What you see in the table are the density of states near the Fermi level, maximum zone-centre phonon frequency without LO shift and volume per atom of 9 crystals of the CsCl type, calculated with r2SCAN using VASP.

| crystal | DOS within 0.2 eV of the Fermi level (states/eV per atom) | max. phonon at Γ, no LO shift (cm⁻¹) | volume per atom (Å³) |
|---|---|---|---|
| ZrOs | 0.20 | 183.2 | 17.5 |
| LiAg | 0.28 | 352.1 | 15.6 |
| AlPd | 0.30 | 239.2 | 14.2 |
| MgCd | 0.31 | 187.3 | 20.8 |
| MgTl | 0.34 | 149.7 | 24.0 |
| GaNi | 0.41 | 214.3 | 11.9 |
| InRh | 0.53 | 176.3 | 16.5 |
| NbMo | 0.55 | 255.9 | 16.9 |
| SmCd | 3.67 | 104.1 | 29.2 |

Of all the crystals here, SmCd has the largest volume per atom, at 29.2 Å³, and GaNi has the smallest, at 11.9 Å³. If you sort by maximum zone-centre phonon frequency without LO shift, the volume per atom tends to drop as you go along. It is a tendency, not a strict rule. LiAg and GaNi go against the trend. LiAg has the higher maximum zone-centre phonon frequency without LO shift of the two (352.1 cm⁻¹ versus 214.3 cm⁻¹), but its volume per atom of 15.6 Å³ is larger than the 11.9 Å³ we get for GaNi.